The table below covers 10 crystals that contain tantalum. The minimum optical phonon frequency and Poisson's ratio in it were calculated with PET-OMat-S, using UPET.

| crystal | min. optical phonon at Γ (cm⁻¹) | Poisson's ratio |
|---|---|---|
| TiTaAl6 (C2/m) | 144.50 | 0.214 |
| Ta2ReMoP4 (P3m1) | 91.89 | 0.261 |
| Ta3NbNi8 (P3m1) | 57.69 | 0.339 |
| HfTaC2 (P-6m2) | 160.10 | 0.344 |
| TaNbN2 (Pm) | 106.24 | 0.258 |
| Ta4MoC5 (R-3m) | 70.12 | 0.268 |
| Ta3NbN4O4 (Cm) | 73.59 | 0.361 |
| Ti2TaAlRu4 (P4/mmm) | 130.17 | 0.276 |
| Ta6VSiC4 (P-6m2) | 39.95 | 0.327 |
| TaCoSn (half-Heusler) | 173.33 | 0.295 |

For Poisson's ratio and minimum optical phonon frequency, there's no clear pattern across the table.